Crystals that contain antimony and their band gap and effective electron mass

The table lists the band gap and effective electron mass of 8 crystals that contain antimony. We calculate all values with r2SCAN in VASP.

| crystal | band gap (eV) | electron mass (mₑ) |
|---|---|---|
| Ta4Fe4Bi3Sb (P-43m) | 1.1 | 0.384 |
| AlGa5Sb4As2 (C2) | 0.6 | 0.043 |
| CsLaSb2O7 (P4/mmm) | 0.8 | 0.280 |
| K2TaSbO6 (P4/mmm) | 1.3 | 0.254 |
| Hf4CoIr3Sb4 (P-43m) | 1.3 | 1.714 |
| Al3SbAs2 (Imm2) | 1.4 | 0.327 |
| Al3InSb3As (Cm) | 0.7 | 0.121 |
| LiSbSe2 (R-3m) | 0.9 | 0.204 |

As a rule, the table shows a larger effective electron mass for crystals whose band gap is larger. K2TaSbO6 does not follow this trend. Its band gap is larger than that of Ta4Fe4Bi3Sb (1.3 eV against 1.1 eV), but its effective electron mass is smaller (0.254 mₑ against 0.384 mₑ).